### Maximum gap near the Fermi level and substitution energy of point defects in crystals that contain zinc

The table lists the maximum gap near the Fermi level and substitution energy of 8 point defects in crystals that contain zinc, which we calculate with r2SCAN in the unnamed plane-wave code.

| crystal | crystal structure | defect | max. gap near the Fermi level (eV) | substitution energy (eV) |
|---|---|---|---|---|
| ZnI2 | – | Br-doped, sheet, cell of 36 atoms | 3.287 | −0.44 |
| Mg2Zn3CdO6 | Cm | La-doped, cell of 36 atoms | 1.558 | −0.16 |
| ZnSnAs2 | I-42d | Se-doped, cell of 32 atoms | 0.233 | 0.20 |
| ZnGeP2 | I-42d | Cu-doped, cell of 40 atoms | 1.259 | 1.01 |
| Zn2Cd2SeS3 | R3m | In-doped, cell of 32 atoms | 1.320 | 1.21 |
| Zn2CdS3 | I-4m2 | As-doped, cell of 30 atoms | 1.243 | 2.51 |
| ZnCdTe2 | Cm | Sb-doped, cell of 32 atoms | 0.621 | 2.52 |
| ZnS | zinc blende | Mo-doped, cell of 32 atoms | 2.037 | 3.58 |

- With 3.58 eV, Mo-doped ZnS tops the table in substitution energy, and Br-doped ZnI2 comes last with −0.44 eV.
- Across the table, the maximum gap near the Fermi level does not follow the substitution energy in any clear way.
- Averaged over the 3 crystals that contain sulfur, the substitution energy is 2.43 eV, compared with 0.63 eV for the rest.

Each defect is neutral, and its energy refers to exchange of atoms with the pure elements.